For 16 point defects in crystals that contain iron, the density of states near the Fermi level, distance to the site's neighbours and maximum atomic spin moment listed here were obtained from calculations with PBE, carried out in VASP 6.6.1.

```
crystal	crystal structure	defect	DOS within 0.4 eV of the Fermi level (states/eV per atom)	mean distance to neighbours (Å)	max. spin moment of an atom (μB)
Fe3CoB4	Pm	6.25% P	0.8	1.982	1.43
LuFe2	cubic Laves	Ru-doped, cell of 24 atoms	0.9	2.583	1.91
LaFeSi	P4/nmm	Mn-doped, cell of 24 atoms	0.9	2.403	2.16
AlFe3	Fm-3m	Mn-doped, cell of 32 atoms	1.0	2.482	2.37
Fe	bcc	12.5% Hf	0.8	2.530	2.39
Fe2AsI	–	11.1% Te, sheet	0.7	2.607	2.62
Mn2FeCo	P4mm	25% Ni	1.1	2.480	2.65
Fe2CoNi	P4/mmm	12.5% Zn	1.1	2.655	2.74
Fe3Co5	Pmm2	16.7% Ru	1.0	2.499	2.74
Fe2NiPt	Cmmm	12.5% Co	0.8	2.621	2.78
AlFeCo2	P4/mmm	12.5% Ge	0.5	2.486	2.83
TaFeNiPt	P4mm	25% Pd	1.0	2.778	2.88
Fe3Ni3Pt2	P-4m2	8.33% Ga	0.9	2.650	2.90
Fe3Ni4Pd4Pt	Pm	25% Ag	0.9	2.737	3.16
Fe2Ni2PdPt3	Cmmm	16.7% Au	1.0	2.725	3.17
FeI2	–	8.33% Ga, sheet	0.9	2.860	3.38
```

The largest maximum atomic spin moment in the table belongs to FeI2 with 8.33% Ga (3.38 μB). The smallest is that of Fe3CoB4 with 6.25% P (1.43 μB). In general, a larger maximum atomic spin moment is accompanied by a larger distance to the site's neighbours, though the relation is not strict. The tendency does not hold for Mn2FeCo with 25% Ni and Ru-doped LuFe2. With a maximum atomic spin moment of 2.65 μB, Mn2FeCo with 25% Ni lies above Ru-doped LuFe2 at 1.91 μB, yet the distance to the site's neighbours of Mn2FeCo with 25% Ni is smaller, with 2.480 Å against 2.583 Å. Of the crystals listed, 5 contain platinum. Their mean maximum atomic spin moment is 2.98 μB, compared with 2.47 μB for the others.